# The band gaps of crystals that contain iodine

For 10 crystals that contain iodine, the band gaps were calculated with r2SCAN in GPAW 26.7.0, and the results are collected in the following table. The crystal structures had been relaxed beforehand with PBE+D3(BJ). The mean atomic mass given in the table is not a result of the calculations but follows directly from the formula.

```
crystal           mean atomic mass (u)  band gap (eV)
Cd2AsI (R3m)                    106.66          0.167
VI2 (CdI2 type)                 101.58          1.932
YI3 (R-3)                       117.40          3.051
WPI (P-6m2)                     113.90          0.000
Y2C2IBr (Cm)                     68.11          0.000
NiICl (R3m)                      73.68          0.851
YIO (P4/nmm)                     77.27          3.878
TaSbP2I2 (P-6m2)                103.08          0.000
VSbP2I2 (P-6m2)                  81.41          0.000
MgB2I8 (P-3m1)                   96.47          1.131
```

Although VI2 and TaSbP2I2 hardly differ in the mean atomic mass, at 101.58 u and 103.08 u, a clear difference is seen in the band gap, at 1.932 eV and 0.000 eV. The values of the band gap are scattered without apparent order when they are set against the mean atomic mass. When the 3 crystals that contain yttrium are taken separately, their band gaps average 2.310 eV. The other crystals average 0.583 eV.